VASP 6.6.1 calculations with PBEsol gave the Grüneisen parameter, density, entropy at 298 K and Poisson's ratio of the 13 crystals of two elements in the table.

| crystal | structure | Grüneisen parameter at 300 K | density (g/cm³) | entropy at 298 K (J/(K·mol of atoms)) | Poisson's ratio |
|---|---|---|---|---|---|
| YP | rock salt | 1.426 | 4.5 | 28 | 0.224 |
| K3As | P6_3/mmc | 1.343 | 2.2 | 49 | 0.292 |
| ZrPt3 | Cu3Au type | 2.385 | 17.6 | 37 | 0.295 |
| Al3Pt2 | P-3m1 | 1.902 | 9.9 | 30 | 0.288 |
| VRh | P4/mmm | 2.289 | 9.7 | 32 | 0.316 |
| LiHg | CsCl type | 1.929 | 9.9 | 40 | 0.285 |
| NbPt | Pmma | 2.274 | 15.1 | 35 | 0.295 |
| NiRh3 | P-6m2 | 2.183 | 11.8 | 32 | 0.330 |
| Ni3Si | Cu3Au type | 2.112 | 8.2 | 25 | 0.288 |
| SiC | P6_3mc | 0.696 | 3.2 | 9 | 0.171 |
| LuPd3 | Cu3Au type | 2.146 | 12.8 | 39 | 0.313 |
| Al2Cu | antifluorite | 1.532 | 4.2 | 26 | 0.261 |
| AlAg | NiAs type | 2.317 | 6.9 | 36 | 0.367 |

The highest density belongs to ZrPt3, at 17.6 g/cm³, and the lowest density to K3As, at 2.2 g/cm³. On the whole, the Grüneisen parameter is larger for crystals whose density is higher. Not every pair fits. Although the density of LuPd3 is higher than that of AlAg (12.8 g/cm³, 6.9 g/cm³), its Grüneisen parameter, 2.146, is smaller than the 2.317 of AlAg. Al3Pt2 is another exception: its density is higher than that of Ni3Si (9.9 g/cm³ against 8.2 g/cm³), yet its Grüneisen parameter, 1.902, is smaller than the 2.112 of Ni3Si. If the table is split, the 3 crystals that contain platinum come to a mean density of 14.2 g/cm³, the rest to 7.3 g/cm³.